Here we compare 10 point defects in crystals that contain tellurium by their maximum shift of a host atom and defect formation energy. All values come from calculations with rev-vdW-DF2 in Quantum ESPRESSO.

| crystal | crystal structure | defect | max. shift of a host atom (Å) | defect formation energy (eV) |
|---|---|---|---|---|
| NbMoTe2Se2 | P-6m2 | Te-on-Se antisite, cell of 24 atoms | 0.1 | 0.69 |
| Mo2Te3S | P3m1 | Te vacancy (site 2 of 3), cell of 23 atoms | 0.1 | 2.43 |
| ScGe2SbTe5 | P3m1 | Sb-on-Ge antisite (site 2 of 2), cell of 36 atoms | 0.2 | 0.71 |
| GeBiSb3Te7 | P3m1 | Sb vacancy (site 3 of 3), cell of 35 atoms | 0.2 | 1.58 |
| Sc2Ge2Te5 | P-3m1 | Ge interstitial, cell of 37 atoms | 0.3 | 1.10 |
| TaWTeS3 | P3m1 | W vacancy, cell of 23 atoms | 0.3 | 3.04 |
| PtWTeS3 | P3m1 | Pt interstitial, cell of 25 atoms | 1.0 | 0.36 |
| MoTeSe | P-6m2 | Mo interstitial, cell of 25 atoms | 1.1 | 2.97 |
| Mo2TeS3 | P3m1 | Li interstitial, cell of 37 atoms | 1.5 | -0.28 |
| Mo4Te2SeS5 | P3m1 | Te interstitial, cell of 37 atoms | 1.5 | 2.26 |

The lowest defect formation energy belongs to the Li interstitial in Mo2TeS3 (-0.28 eV), the highest defect formation energy to the W vacancy in TaWTeS3 (3.04 eV). We find no clear pattern between the defect formation energy and the maximum shift of a host atom in these crystals.